Computed gap between filled and empty levels and maximum atomic spin moment of point defects in crystals that contain zinc

We calculated the gap between filled and empty levels and maximum atomic spin moment of 6 point defects in crystals that contain zinc with HLE16, using VASP 6.6.1, and collected the results in the table below. The crystal structures had been relaxed with r2SCAN before these calculations.

| crystal | crystal structure | defect | gap between filled and empty levels (eV) | max. spin moment of an atom (μB) |
|---|---|---|---|---|
| ZnCu2SiSe4 | Pmn2_1 | Sb-doped, cell of 32 atoms | 0.23 | 0.2 |
| ZnInAsTe | R3m | Bi-doped, cell of 28 atoms | 0.00 | 0.3 |
| ZnAg2SiO4 | Pc | As-doped, cell of 32 atoms | 0.59 | 0.3 |
| ZnS | zinc blende | As-doped, cell of 54 atoms | 0.00 | 0.5 |
| ZnO | wurtzite | Co-doped, cell of 48 atoms | 1.49 | 2.5 |
| Cu2ZnSnSe4 | I-4 | 20% Cr | 0.16 | 3.7 |

The maximum atomic spin moment and the gap between filled and empty levels did not follow each other in any evident way. The largest maximum atomic spin moment in the table was found for Cu2ZnSnSe4 with 20% Cr, at 3.7 μB, and the smallest for Sb-doped ZnCu2SiSe4, at 0.2 μB.